The band gaps below were calculated for 10 crystals of three elements with r2SCAN, using the unnamed plane-wave code. Before these calculations, the crystal structures had been relaxed with PBEsol. Mean atomic mass is fixed by the formula and is not a result of the calculations.

| crystal | structure | mean atomic mass (u) | band gap (eV) |
|---|---|---|---|
| Zr2Pb3Te7 | I4/mmm | 141.4 | 0.0 |
| Mn2IrGe | F-43m | 93.7 | 0.0 |
| In2Ni2Au | P3m1 | 108.8 | 0.0 |
| YMn6Sn6 | P6/mmm | 87.0 | 0.0 |
| CuAuSn2 | Imm2 | 124.5 | 0.0 |
| Zr4TeO7 | Pmm2 | 50.4 | 0.3 |
| TaSbO4 | Cmmm | 61.1 | 1.1 |
| GeSn3O8 | I-42m | 46.4 | 1.7 |
| Ti3SiO8 | C2 | 25.0 | 3.9 |
| MgSiO3 | P2_1/c | 20.1 | 5.6 |

Mean band gap: 2.5 eV for the 5 crystals that contain oxygen, 0.0 eV for the others. Band gap and mean atomic mass mostly run opposite: a larger band gap usually comes with a lower mean atomic mass. TaSbO4 goes against this: its band gap is larger than that of Zr4TeO7 (1.1 eV against 0.3 eV), yet its mean atomic mass is higher (61.1 u against 50.4 u).